We calculated the formation energy and maximum atomic spin moment of 9 crystals that contain sulfur with AM05 in SIESTA 5.4.2, and the table collects the results. Only the mean atomic mass is taken from the formula. The other values are calculated.

```
crystal    structure  mean atomic mass (u)  formation energy (eV/atom)  max. spin moment of an atom (μB)
CaMnSeS          R3m                    52                       -1.20                               4.4
MnCdSeS          R3m                    70                       -0.39                               4.4
MnZnSeS          R3m                    58                       -0.40                               4.4
MnCdS2            Cm                    58                       -0.50                               4.2
MnHgS2            Cm                    80                       -0.33                               4.2
MnZnS2            Cm                    46                       -0.58                               4.1
NbCrS2O10         P4                    26                       -1.68                               2.4
VSnS4           Cmmm                    50                       -0.42                               1.2
Co3Pb2S2        R-3m                    94                       -0.17                               0.3
```

The maximum atomic spin moment and the mean atomic mass vary here without a clear connection. A mean maximum atomic spin moment of 4.3 μB holds for the 6 crystals that contain manganese, against 1.3 μB for the rest.